The table lists mean nearest-neighbour distance and electron affinity for 13 films with (100) faces, calculated with PBEsol in GPAW.

| crystal | crystal structure | film | mean nearest-neighbour distance (Å) | electron affinity (eV) |
|---|---|---|---|---|
| SnSiO4(100) | I-4 | 10.5 Å | 1.7013 | 5.4 |
| GeSnO4(100) | P-42_1m | 4.6 Å | 1.8254 | 5.9 |
| Si3C(100) | Pmn2_1 | 6.7 Å | 1.8462 | 4.6 |
| TiO2(100) | rutile | 6.9 Å | 1.8715 | 5.7 |
| Ti2CO2(100) | I-4m2 | 8.2 Å | 1.8893 | 4.0 |
| Si3Ge2C(100) | I-4m2 | 3.6 Å | 2.0869 | 4.2 |
| In3AsN2(100) | Imm2 | 7.5 Å | 2.1898 | 4.4 |
| TeSe(100) | C2 | 16.7 Å | 2.5956 | 5.0 |
| NaAs(100) | P2_12_12_1 | 5.9 Å | 2.6366 | 3.4 |
| Al4GaSb5(100) | Imm2 | 8.7 Å | 2.6486 | 4.2 |
| Sc2GeTe4(100) | I-4m2 | 5.8 Å | 2.7563 | 4.3 |
| K3AuGe4(100) | Pmmn | 6.6 Å | 2.7572 | 2.1 |
| PbBr2(100) | rutile | 14.1 Å | 2.8948 | 3.9 |

In most pairs of crystals, the one with the larger electron affinity has the smaller mean nearest-neighbour distance. The tendency does not hold for TeSe(100) and Ti2CO2(100). Although the electron affinity of TeSe(100) is larger (5.0 eV compared with 4.0 eV), its mean nearest-neighbour distance of 2.5956 Å is larger than the 1.8893 Å of Ti2CO2(100). The comparison of Sc2GeTe4(100) with NaAs(100) also runs against the tendency. The electron affinity of Sc2GeTe4(100) is larger (4.3 eV versus 3.4 eV), but its mean nearest-neighbour distance is larger (2.7563 Å versus 2.6366 Å).